**Crystals that contain titanium, formation energy, density, density of states near the Fermi level and volume per atom**

Here are 11 crystals that contain titanium. Their formation energy, density, density of states near the Fermi level and volume per atom were calculated with PBEsol in VASP.

| crystal | structure | formation energy (eV/atom) | density (g/cm³) | DOS within 0.2 eV of the Fermi level (states/eV per atom) | volume per atom (Å³) |
|---|---|---|---|---|---|
| BaTiS3 | cubic perovskite | -1.69 | 4.3 | 0.252 | 21.652 |
| TiGeSnC | P3m1 | 0.48 | 5.7 | 0.697 | 18.231 |
| Ti2TaAl5 | Pmm2 | -0.36 | 5.4 | 0.474 | 15.745 |
| TiTaAl6 | Cmmm | -0.37 | 5.2 | 0.294 | 15.593 |
| ZrTiTa2Si4 | Pm | -0.71 | 8.3 | 0.477 | 15.390 |
| TiNiGe2 | Pmn2_1 | -0.40 | 7.3 | 0.420 | 14.313 |
| TiTaCo2Rh2Ru2 | Pmmm | -0.35 | 11.9 | 1.042 | 13.148 |
| Ti3Ta3C4 | P3m1 | -0.58 | 9.7 | 0.630 | 12.538 |
| TiWN | Cm | -1.01 | 11.5 | 0.369 | 11.858 |
| TiTa2N3 | P-6 | -1.48 | 11.5 | 0.241 | 10.896 |
| Ti2WCN2 | Imm2 | -1.16 | 9.1 | 0.401 | 9.694 |

The volume per atom and the density tend to move in opposite directions: larger volume per atom, lower density. Compare TiTaCo2Rh2Ru2 and Ti2WCN2: the volume per atom of TiTaCo2Rh2Ru2 is larger (13.148 Å³ against 9.694 Å³), while its density is higher (11.9 g/cm³ against 9.1 g/cm³). TiTaCo2Rh2Ru2 takes up more volume per atom than Ti2WCN2 but is still denser. Its atoms are heavier on average, 94.3 u against 53.3 u, and with density being mean atomic mass over volume per atom, that settles it. Averaged over the 3 crystals that contain nitrogen, the volume per atom is 10.816 Å³, against 15.826 Å³ for the rest. BaTiS3 tops the table in volume per atom with 21.652 Å³, while Ti2WCN2 sits at the bottom with 9.694 Å³. Not all of these crystals are known to be makeable, and some exist only as calculations. These results don't settle that.